We calculated the band gap and electron affinity of 16 films that contain oxygen with r2SCAN as implemented in the unnamed plane-wave code, and the values are collected in the table.

```json
[
  {"crystal": "HfO2(101)", "crystal structure": "P4_2/nmc", "film": "11.7 Å", "band gap (eV)": 4.787, "electron affinity (eV)": 2.3},
  {"crystal": "La2MgHfO6(11-20)", "crystal structure": "R-3", "film": "8.6 Å", "band gap (eV)": 4.130, "electron affinity (eV)": 1.8},
  {"crystal": "Y2O3(100)", "crystal structure": "–", "film": "11 Å, O at the surface", "band gap (eV)": 4.041, "electron affinity (eV)": 1.3},
  {"crystal": "TiO2(110)", "crystal structure": "C2/m", "film": "3.6 Å", "band gap (eV)": 3.648, "electron affinity (eV)": 4.2},
  {"crystal": "Ta2O5(100)", "crystal structure": "Cmmm", "film": "7.7 Å", "band gap (eV)": 3.131, "electron affinity (eV)": 3.6},
  {"crystal": "Ba2Sn3O8(110)", "crystal structure": "C2/m", "film": "17.1 Å", "band gap (eV)": 2.551, "electron affinity (eV)": 2.5},
  {"crystal": "GaInO3(0001)", "crystal structure": "R-3", "film": "14.3 Å", "band gap (eV)": 2.352, "electron affinity (eV)": 3.9},
  {"crystal": "SnSiO4(010)", "crystal structure": "Cmmm", "film": "12.7 Å", "band gap (eV)": 2.255, "electron affinity (eV)": 5.3},
  {"crystal": "ZnAlNO(100)", "crystal structure": "Pca2_1", "film": "8.2 Å", "band gap (eV)": 2.236, "electron affinity (eV)": 3.5},
  {"crystal": "AlInO3(10-10)", "crystal structure": "P6_3/mmc", "film": "5.6 Å", "band gap (eV)": 2.132, "electron affinity (eV)": 4.1},
  {"crystal": "TiWO5(100)", "crystal structure": "Pmn2_1", "film": "9.4 Å", "band gap (eV)": 1.511, "electron affinity (eV)": 5.3},
  {"crystal": "Ag2CO3(001)", "crystal structure": "P2_1/m", "film": "14.8 Å", "band gap (eV)": 1.123, "electron affinity (eV)": 5.4},
  {"crystal": "Ba2FeBiO6(110)", "crystal structure": "Fm-3m", "film": "8.7 Å", "band gap (eV)": 0.995, "electron affinity (eV)": 4.1},
  {"crystal": "PbO2(010)", "crystal structure": "Pbcn", "film": "5.9 Å", "band gap (eV)": 0.753, "electron affinity (eV)": 6.9},
  {"crystal": "Ag2GeO3(100)", "crystal structure": "Pmmn", "film": "6.1 Å", "band gap (eV)": 0.521, "electron affinity (eV)": 5.1},
  {"crystal": "RuWO4(001)", "crystal structure": "P-42_1m", "film": "11.3 Å", "band gap (eV)": 0.373, "electron affinity (eV)": 5.4}
]
```

The largest band gap in the set belonged to HfO2(101), at 4.787 eV, while RuWO4(001) had the smallest band gap, at 0.373 eV. On the whole, the band gap and the electron affinity moved in opposite directions: crystals whose band gap was larger mostly had a smaller electron affinity. For TiO2(110) and ZnAlNO(100), the relation was reversed: TiO2(110) had the larger band gap (3.648 eV, compared with 2.236 eV), yet its electron affinity (4.2 eV) was larger than that of ZnAlNO(100) (3.5 eV).